Formation energy, density and mean nearest-neighbour distance of crystals that contain bismuth

Take 15 crystals that contain bismuth. Their formation energy, density and mean nearest-neighbour distance were worked out with PBE in VASP, and that is what the table shows.

```
crystal                structure  formation energy (eV/atom)  density (g/cm³)  mean nearest-neighbour distance (Å)
Cs3RbPd2Bi2As2              Amm2                     -0.4477            5.398                                 3.02
AuPt3Sn2Bi2                 P3m1                     -0.3171           12.941                                 2.79
CaIn2BiP                  P6_3mc                     -0.3918            5.579                                 2.85
Nb2BiAsS4                  P-3m1                     -0.7439            5.971                                 2.54
BaHfBiP                      R3m                     -0.7807            7.962                                 2.90
BiFeO3          cubic perovskite                     -1.0591            9.047                                 2.09
LaGa2BiO6                  P-3m1                     -2.0164            6.804                                 2.04
MnBiO3                        R3                     -1.4223            8.246                                 2.03
SnBi2Se2S                   Imm2                     -0.2188            7.325                                 2.99
InBiSeO2                    I4mm                     -0.9524            7.936                                 2.44
TaGePbBiO6                 F-43m                     -1.4220            8.135                                 2.22
Mn2BiAsO6                     R3                     -1.3916            6.201                                 1.94
In3Ge2BiS8                  C222                     -0.2885            4.947                                 2.63
IrBiO3                      P4mm                     -0.5888           11.183                                 2.12
SrBi                        Cmcm                     -0.7123            6.512                                 3.46
```

Of all the crystals here, the mean nearest-neighbour distance is largest for SrBi (3.46 Å) and smallest for Mn2BiAsO6 (1.94 Å). The formation energy and the mean nearest-neighbour distance go the same way on the whole, in that the higher the one, the larger the other, as a rule rather than without fail. The tendency does not hold for every pair. In3Ge2BiS8 has the higher formation energy (-0.2885 eV/atom against -0.7123 eV/atom for SrBi), yet its mean nearest-neighbour distance of 2.63 Å is smaller than that of SrBi, at 3.46 Å.